### Table of density, band gap and lattice parameter c for crystals of space group Pc that contain nitrogen

This table covers 8 crystals of space group Pc that contain nitrogen. For each crystal it gives the density, band gap and lattice parameter c. The values come from calculations with PBEsol, run in Quantum ESPRESSO.

\begin{tabular}{lrrr}
\hline
crystal & density (g/cm³) & band gap (eV) & c (Å) \\
\hline
MgZnSi2N4 & 4.008 & 3.5 & 8.083 \\
Mg2SiGeN4 & 3.800 & 3.4 & 8.279 \\
HfWN2O2 & 10.845 & 0.9 & 5.198 \\
AlGaIn2N4 & 6.126 & 0.9 & 5.717 \\
ZrWN2O2 & 8.537 & 0.9 & 5.201 \\
ScIn3N4 & 6.136 & 0.9 & 6.100 \\
Zn2GeSnN4 & 6.356 & 0.8 & 5.629 \\
AlIn3N4 & 6.337 & 0.4 & 5.898 \\
\hline
\end{tabular}

Among these crystals, the lattice parameter c is largest for Mg2SiGeN4 (8.279 Å). It is smallest for HfWN2O2 (5.198 Å). The table shows a tendency. The density mostly falls as the lattice parameter c grows. ScIn3N4 and AlGaIn2N4 form an exception. ScIn3N4 has the larger lattice parameter c of the two, with 6.100 Å against 5.717 Å. Its density, however, is higher, with 6.136 g/cm³ against 6.126 g/cm³.